I ran vdW-DF-cx calculations in VASP for 9 crystals that contain sulfur, and the table below gives the band gaps that came out of them. The crystal structures themselves had been relaxed beforehand with PBE. The mean atomic mass follows from the formula of each crystal and is not one of the calculated results.

| crystal | structure | mean atomic mass (u) | band gap (eV) |
|---|---|---|---|
| PtSiS | P2_13 | 85 | 1.305 |
| CdS | NiAs type | 72 | 0.449 |
| GaGeBiS4 | I-4m2 | 69 | 0.000 |
| CsGaS2 | C2/c | 67 | 3.011 |
| NbMoS3 | P2_1/m | 57 | 0.000 |
| Ti2WSnS8 | C2/m | 55 | 0.000 |
| Zn4BeS5 | I-4m2 | 43 | 2.349 |
| CrS2 | I-42d | 39 | 0.000 |
| Na2H2SO | Pm | 16 | 2.969 |

As far as this table goes, the band gap shows no clear dependence on the mean atomic mass.